Maximum atomic spin moments for a set of crystals of four elements

Here we consider 13 crystals of four elements and report their maximum atomic spin moments, which were calculated at the r2SCAN+rVV10 level with VASP 6.6.1. All calculations start from crystal structures that were first relaxed with LDA. The mean atomic mass simply reflects the formula of each crystal and is not a calculated result.

```
crystal             max. spin moment of an atom (μB)  mean atomic mass (u)
Hf2TiTaO8 (Pmm2)                                 0.9                 59.48
SrCaVO4 (I4mm)                                   0.9                 34.66
CaVPbO4 (I4mm)                                   1.0                 51.75
TaNbV2O8 (Pm)                                    1.7                 41.98
Ca2TiMnO6 (P4/mmm)                               2.7                 27.90
TiMnPb2O6 (P4/mmm)                               2.8                 61.32
Mn6ZnGaN2 (Fm-3m)                                2.9                 49.27
Fe3CoNiPd (Amm2)                                 3.0                 65.26
MnFeCo3Ni3 (Pmmm)                                3.1                 57.96
Mn4Co3IrSi4 (Pm)                                 3.3                 58.43
MnFeCo3Pt3 (Pmmm)                                3.4                109.10
MnFeCo3Pd3 (Pmmm)                                3.5                 75.86
Mn4CoIr3Si4 (Pm)                                 3.5                 80.64
```

Moving one element down its group does not shift the maximum atomic spin moment in a single direction, as the series MnFeCo3Ni3 3.1 μB, MnFeCo3Pd3 3.5 μB, MnFeCo3Pt3 3.4 μB shows. On the whole, the mean atomic mass is higher where the maximum atomic spin moment is larger, although the trend is not strict. Among the departures from this tendency is Mn6ZnGaN2. Its maximum atomic spin moment of 2.9 μB exceeds the 0.9 μB of Hf2TiTaO8, whereas its mean atomic mass (49.27 u) is lower than the 59.48 u found for Hf2TiTaO8.